Computed densities of states near the Fermi level of crystals that contain boron

Below are calculated densities of states near the Fermi level for 8 crystals that contain boron. The calculations used PBE and ran in VASP. One column needs no calculation. The mean atomic mass comes straight from the formula.

| crystal | structure | DOS within 0.2 eV of the Fermi level (states/eV per atom) | mean atomic mass (u) |
|---|---|---|---|
| YRh3B | Pm-3m | 0.7 | 81.69 |
| Re3B | Cmcm | 0.6 | 142.36 |
| Al3Pt3BC | Amm2 | 0.4 | 86.13 |
| V3B2 | P4/mbm | 0.4 | 34.89 |
| NbGe2B | R3m | 0.3 | 62.24 |
| WMoB2 | I4_1md | 0.3 | 75.35 |
| AlBP2 | Cm | 0.2 | 24.93 |
| Sc3BN4 | I4/mmm | 0.0 | 25.21 |

The density of states near the Fermi level ranges from 0.0 states/eV per atom for Sc3BN4 up to 0.7 states/eV per atom for YRh3B. There is a clear trend. A higher density of states near the Fermi level tends to come with a higher mean atomic mass. A few crystals may break it. The tendency does not hold for V3B2 and WMoB2. With 0.4 states/eV per atom against 0.3 states/eV per atom, V3B2 has the higher density of states near the Fermi level, but with 34.89 u against 75.35 u, its mean atomic mass is lower.